PBE+D3(BJ) calculations in the unnamed plane-wave code give the Poisson's ratio and lattice parameter a shown below for 7 crystals of the CdI2 type.

| crystal | Poisson's ratio | a (Å) |
|---|---|---|
| PtTe2 | 0.262 | 4.05 |
| SnSe2 | 0.260 | 3.84 |
| PtSe2 | 0.242 | 3.77 |
| SnS2 | 0.234 | 3.67 |
| NbTe2 | 0.210 | 3.63 |
| ZrSe2 | 0.200 | 3.74 |
| PtS2 | 0.184 | 3.58 |

The lattice parameter a spans from 3.58 Å for PtS2 to 4.05 Å for PtTe2. Crystals whose lattice parameter a is larger tend to have a higher Poisson's ratio as well. Compared with SnS2, ZrSe2 has a larger lattice parameter a (3.74 Å, 3.67 Å) and still a lower Poisson's ratio (0.200, 0.234). In the series PtS2 3.58 Å, PtSe2 3.77 Å, PtTe2 4.05 Å, the lattice parameter a increases with each step down the group.